The table below lists the defect formation energy, outward shift of the neighbours and density of states near the Fermi level of 9 platinum vacancies, all of which I calculated with PBE in VASP.

| crystal | crystal structure | defect | defect formation energy (eV) | mean outward shift of neighbours (Å) | DOS within 0.4 eV of the Fermi level (states/eV per atom) |
|---|---|---|---|---|---|
| Al3Pt2 | P-3m1 | Pt vacancy, cell of 29 atoms | 0.614 | -0.019 | 0.23 |
| MgPtO2 | R-3m | Pt vacancy, cell of 27 atoms | 3.934 | 0.047 | 0.81 |
| Fe6NiPt | Fm-3m | Pt vacancy, cell of 31 atoms | 2.737 | -0.074 | 1.17 |
| GaPt6Sn | P4/mmm | Pt vacancy (next to 8 Pt and 4 Sn), cell of 31 atoms | 0.815 | -0.050 | 0.49 |
| PdPtTe2Se2 | Pm | Pt vacancy, cell of 23 atoms | 1.833 | 0.148 | 0.45 |
| NiPt3Si4 | I4mm | Pt vacancy (10-fold site), cell of 31 atoms | 2.469 | -0.063 | 0.30 |
| SrPt2 | cubic Laves | Pt vacancy, cell of 23 atoms | 1.999 | 0.034 | 0.55 |
| PtIrW2 | Pmm2 | Pt vacancy, cell of 31 atoms | 3.496 | -0.039 | 0.63 |
| LaLuPt2Bi2 | R3m | Pt vacancy (next to 4 Bi, 1 La and 3 Lu), cell of 23 atoms | 1.840 | -0.047 | 0.14 |

There is a rough trend in the table. The crystals with a higher density of states near the Fermi level usually also have a higher defect formation energy. For the Pt vacancy in GaPt6Sn and the Pt vacancy in NiPt3Si4, the relation is reversed. The density of states near the Fermi level of the Pt vacancy in GaPt6Sn is higher (0.49 states/eV per atom against 0.30 states/eV per atom), but its defect formation energy is lower (0.815 eV against 2.469 eV). The defect formation energy ranges from 0.614 eV for the Pt vacancy in Al3Pt2 to 3.934 eV for the Pt vacancy in MgPtO2. All defects I considered are neutral. Their energies refer to atoms exchanged with the pure elements.